The table below holds the density, lattice parameter a, transverse speed of sound and longitudinal speed of sound of 7 crystals of space group Im-3, obtained from PET-OMAD-S calculations performed in UPET 0.3.1.

| crystal | density (g/cm³) | a (Å) | transverse speed of sound (km/s) | longitudinal speed of sound (km/s) |
|---|---|---|---|---|
| YOs4Sb12 | 9.5 | 9.2975 | 2.1 | 4.04 |
| IrSb3 | 9.3 | 9.2789 | 2.5 | 4.36 |
| NbAl12 | 3.2 | 7.6002 | 3.3 | 6.61 |
| SrOs4Sb12 | 9.4 | 9.3289 | 2.1 | 3.98 |
| CoSb3 | 7.8 | 8.9893 | 2.8 | 4.63 |
| LaRu4As12 | 7.8 | 8.5007 | 3.2 | 5.38 |
| RhSb3 | 7.9 | 9.2523 | 2.6 | 4.47 |

Sorting by lattice parameter a gives exactly the reverse of the order by longitudinal speed of sound.